The table lists 8 films that contain calcium together with their mean nearest-neighbour distance, electron affinity and surface energy, calculated with PBE in GPAW.

```
crystal          crystal structure   film  mean nearest-neighbour distance (Å)  electron affinity (eV)  surface energy (J/m²)
CaV2As2(11-20)               P-3m1  3.9 Å                               2.4651                   4.063                  1.148
CaCuP(11-20)              P6_3/mmc  6.1 Å                               2.4725                   3.653                  1.111
CaCd2P2(11-20)               P-3m1  4.3 Å                               2.6392                   3.548                  0.648
CaCdF4(100)                   Pmmn  5.8 Å                               2.3095                   3.105                  0.567
CaZn2As2(11-20)              P-3m1  4.2 Å                               2.5664                   3.144                  0.552
SrCa2MgPb2(100)             Pmn2_1  7.6 Å                               3.0918                   3.384                  0.540
SrCaGe(001)                   Pnma  4.6 Å                               2.9964                   2.163                  0.456
BaCaF4(11-20)                 R-3m  4.2 Å                               2.3262                   1.122                  0.298
```

Crystals with a higher surface energy tend to have a larger electron affinity as well. A counterexample is provided by CaCdF4(100) and SrCa2MgPb2(100). The surface energy is 0.567 J/m² for CaCdF4(100) and 0.540 J/m² for SrCa2MgPb2(100), so that of CaCdF4(100) is higher. The electron affinity is 3.105 eV for CaCdF4(100) and 3.384 eV for SrCa2MgPb2(100), so that of CaCdF4(100) is smaller.